### Table of mean nearest-neighbour distance and density for crystals of three elements

This table holds calculated mean nearest-neighbour distance and density for 13 crystals of three elements. The method is PBE+D3(BJ), the program VASP. Mean atomic masses are taken from the formulas, not from the calculations.

| crystal | mean nearest-neighbour distance (Å) | mean atomic mass (u) | density (g/cm³) |
|---|---|---|---|
| Mo2TeSe3 (P-6m2) | 2.56 | 93 | 7.413 |
| HfSeS (C2/m) | 2.57 | 97 | 6.987 |
| VGaTe4 (P2/m) | 2.72 | 105 | 6.835 |
| In2TeSe (P4/mmm) | 3.01 | 109 | 6.614 |
| In2Te2S (R3m) | 2.81 | 103 | 6.277 |
| ZrSiSe (P4/nmm) | 2.67 | 66 | 6.110 |
| MgHgSe10 (C2/m) | 2.46 | 85 | 5.665 |
| AlB2Sb3 (P-6m2) | 2.24 | 69 | 5.226 |
| Ga4Te3S3 (Cm) | 2.41 | 76 | 5.156 |
| HfSn3S8 (Cm) | 2.56 | 66 | 4.864 |
| AlAuCl4 (R-3m) | 2.57 | 61 | 4.787 |
| LiAgS (Cmcm) | 2.40 | 49 | 4.624 |
| GaAlN2 (Amm2) | 1.83 | 31 | 4.145 |

Crystals with a higher mean atomic mass mostly have a larger mean nearest-neighbour distance as well. Exceptions exist. For Ga4Te3S3, the mean atomic mass is 76 u and the mean nearest-neighbour distance 2.41 Å, for AlAuCl4 they are 61 u and 2.57 Å, so the mean atomic mass of Ga4Te3S3 is higher while its mean nearest-neighbour distance is smaller. The mean nearest-neighbour distance ranges from 1.83 Å for GaAlN2 to 3.01 Å for In2TeSe.